### Exercise: volume per atom and density for crystals of three elements

The volume per atom and density of 15 crystals of three elements were calculated with PET-MAD-S 1.6. The program was UPET 0.3.1. The results are in the table. The mean atomic mass does not come from the calculations. It is found from the formula alone.

```
crystal    structure  volume per atom (Å³)  mean atomic mass (u)  density (g/cm³)
KBH4           F-43m                 12.01                   9.0            1.243
In2AuCl3       P-3m1                 27.89                  88.8            5.288
TlPbI3          Pnma                 41.73                 158.5            6.306
Al2GaN3       I4/mmm                  8.63                  27.6            5.312
Li4NF         I4_1/a                  9.65                  10.1            1.743
LaTaO4         I-4m2                 16.16                  64.0            6.574
SiGeO4          Pmmm                  8.56                  27.5            5.323
Ge7SnPb4        P3m1                 30.14                 121.3            6.684
Cu3Au5Sn8       P2/m                 21.31                 132.8           10.352
Ta3NbP4           C2                 15.78                  95.0            9.995
GaAg9Sn2       P-3m1                 18.40                 106.5            9.612
CuPd2Sn       P2_1/m                 15.50                  98.8           10.582
Na2SeO         P-6m2                 18.80                  35.2            3.112
Sn2SeS        P4/nmm                 27.37                  87.1            5.285
MgHg4Se5       I-4m2                 29.07                 122.2            6.977
```

TlPbI3 has the largest volume per atom in the table, 41.73 Å³. The smallest volume per atom belongs to SiGeO4, with 8.56 Å³. The mean atomic mass and the volume per atom mostly rise together. A crystal with a higher mean atomic mass usually has a larger volume per atom. The trend fails for CuPd2Sn and Na2SeO. Their mean atomic mass values are 98.8 u and 35.2 u. Their volume per atom values are 15.50 Å³ and 18.80 Å³. The volume per atom of CuPd2Sn is smaller, although its mean atomic mass is higher.